Here we look at 17 crystals that contain nitrogen. Their elastic constant C44, mean nearest-neighbour distance, longitudinal speed of sound and Debye temperature were calculated with PET-OMat-S, using UPET, and are given in the table.

| crystal | structure | C44 (GPa) | mean nearest-neighbour distance (Å) | longitudinal speed of sound (km/s) | elastic Debye temperature (K) |
|---|---|---|---|---|---|
| KSbN2O8 | R-3 | 30.1 | 1.5570 | 4.9 | 428 |
| CoN | zinc blende | 36.6 | 1.8399 | 6.7 | 363 |
| Ti3Si3N8 | R3 | 58.9 | 1.7925 | 8.7 | 592 |
| HfNbN2 | P4/mmm | 65.0 | 2.2437 | 6.2 | 471 |
| YAl2GaN4 | P-42m | 67.2 | 1.9864 | 7.3 | 522 |
| Al5GaP2N4 | P31m | 67.2 | 1.9847 | 8.4 | 669 |
| Al3As2N | I-4m2 | 69.2 | 2.2309 | 6.6 | 482 |
| YAlN2 | R-3m | 94.5 | 2.2165 | 7.4 | 580 |
| Cr2AlN | P6_3/mmc | 94.5 | 2.1380 | 6.1 | 519 |
| GaAlN2 | R3m | 98.6 | 1.9176 | 8.5 | 735 |
| InB2N3 | P3m1 | 103.6 | 1.6303 | 7.9 | 673 |
| HfV5N6 | P-6m2 | 113.3 | 2.0782 | 8.1 | 706 |
| ScAl2GaN4 | R-3m | 128.5 | 2.0974 | 9.2 | 853 |
| ZrTi2WN4 | P-3m1 | 158.0 | 2.1743 | 7.5 | 640 |
| Zr6TiN7 | R-3m | 159.1 | 2.2685 | 7.7 | 636 |
| Ti2TaN3 | R32 | 161.3 | 2.1748 | 7.9 | 716 |
| TaW3N4 | P-3m1 | 208.2 | 2.1867 | 6.3 | 549 |

In general, the Debye temperature and the longitudinal speed of sound go up together, although not in every case. This does not hold for Ti2TaN3 and Ti3Si3N8, though: the Debye temperature of Ti2TaN3 is higher (716 K compared with 592 K), yet its longitudinal speed of sound is lower than that of Ti3Si3N8 (7.9 km/s compared with 8.7 km/s). Cr2AlN and CoN also break the pattern: Cr2AlN has the higher Debye temperature (519 K against 363 K), yet its longitudinal speed of sound of 6.1 km/s is lower than the 6.7 km/s of CoN.